## Table of band gaps for crystals of space group I-42d that contain carbon

For 8 crystals of space group I-42d that contain carbon the band gaps were computed with PBEsol, using GPAW 26.7.0, and the results are listed below. Unlike the other columns, the mean atomic mass does not depend on the calculations. It is given by the formula.

| crystal | band gap (eV) | mean atomic mass (u) |
|---|---|---|
| CO2 | 7.6 | 14.7 |
| ZnCN2 | 3.5 | 26.4 |
| CdCN2 | 2.6 | 38.1 |
| ZnP2C | 0.7 | 34.8 |
| Si2GeC | 0.4 | 35.2 |
| TaSiC2 | 0.0 | 58.3 |
| WSiC2 | 0.0 | 59.0 |
| Si2SnC | 0.0 | 46.7 |

The mean atomic mass and the band gap broadly run in opposite directions here. A higher mean atomic mass usually means a smaller band gap, though not in every case. CdCN2 goes against this. Its mean atomic mass is higher than that of ZnP2C (38.1 u against 34.8 u), yet its band gap is larger (2.6 eV against 0.7 eV). The 4 crystals that contain silicon have a mean band gap of 0.1 eV, while the rest average 3.6 eV. As is usual for PBEsol, the band gaps here are likely smaller than what would be measured.